In a series of Quantum ESPRESSO 7.5 calculations with PBE, the minimum direct gap and formation energy were determined for 10 crystals of space group I4_1/amd, and the table summarizes the outcome. No calculation was needed for the mean atomic mass, which is obtained directly from the chemical formula.

| crystal | mean atomic mass (u) | minimum direct gap (eV) | formation energy (eV/atom) |
|---|---|---|---|
| NaReS4 | 56.24 | 0.5 | -0.40 |
| ZrS2 | 51.78 | 0.9 | -1.47 |
| YAlN2 | 35.98 | 1.2 | -1.21 |
| CsReS4 | 74.56 | 1.3 | -0.61 |
| YInN2 | 57.94 | 1.3 | -0.70 |
| LuAlN2 | 57.49 | 1.4 | -1.37 |
| YGaN2 | 46.66 | 1.7 | -0.77 |
| HfSnO4 | 60.20 | 2.5 | -2.29 |
| ZrSnO4 | 45.66 | 2.6 | -2.25 |
| HfO2 | 70.16 | 4.7 | -3.49 |

- As a rule, though not without exceptions, the crystals with a larger minimum direct gap are those with a lower formation energy.
- An exception to the trend appears when YGaN2 is compared with ZrS2. The minimum direct gap of YGaN2, 1.7 eV, is larger than that of ZrS2, 0.9 eV, and still its formation energy is higher, -0.77 eV/atom against -1.47 eV/atom.
- In YAlN2 1.2 eV, YGaN2 1.7 eV, YInN2 1.3 eV, where only one element changes from one member of its group to the next, the minimum direct gap does not vary monotonically.